This entry gives effective hole mass, formation energy, effective electron mass and minimum direct gap for 7 crystals of space group P3m1. The values come from PW91 calculations in GPAW 26.7.0.

```json
[
  {"crystal": "ZnSn2SeS2", "hole mass (mₑ)": 0.858, "formation energy (eV/atom)": -0.442, "electron mass (mₑ)": 0.79, "minimum direct gap (eV)": 1.70},
  {"crystal": "HfSiC2", "hole mass (mₑ)": 0.883, "formation energy (eV/atom)": -0.118, "electron mass (mₑ)": 0.61, "minimum direct gap (eV)": 0.96},
  {"crystal": "ScAlInN3", "hole mass (mₑ)": 0.688, "formation energy (eV/atom)": -0.854, "electron mass (mₑ)": 0.54, "minimum direct gap (eV)": 2.25},
  {"crystal": "ScAlGaN3", "hole mass (mₑ)": 0.694, "formation energy (eV/atom)": -1.017, "electron mass (mₑ)": 0.48, "minimum direct gap (eV)": 2.10},
  {"crystal": "GaBP2", "hole mass (mₑ)": 0.319, "formation energy (eV/atom)": -0.126, "electron mass (mₑ)": 0.32, "minimum direct gap (eV)": 0.88},
  {"crystal": "YScAlN3", "hole mass (mₑ)": 0.434, "formation energy (eV/atom)": -1.502, "electron mass (mₑ)": 0.29, "minimum direct gap (eV)": 1.56},
  {"crystal": "Mg4TeSeS2", "hole mass (mₑ)": 0.492, "formation energy (eV/atom)": -1.258, "electron mass (mₑ)": 0.23, "minimum direct gap (eV)": 1.43}
]
```

The formation energy follows the effective electron mass in most cases. A larger effective electron mass tends to mean a higher formation energy. ScAlInN3 goes against this: its effective electron mass is larger than that of GaBP2 (0.54 mₑ against 0.32 mₑ), yet its formation energy is lower (-0.854 eV/atom against -0.126 eV/atom).

Split the table by whether the crystals contain scandium. The 3 that do have a mean formation energy of -1.124 eV/atom. The others average -0.486 eV/atom. The highest formation energy is that of HfSiC2, at -0.118 eV/atom. The lowest formation energy is that of YScAlN3, at -1.502 eV/atom. Not every crystal here is known to be makeable. Some are only hypothetical.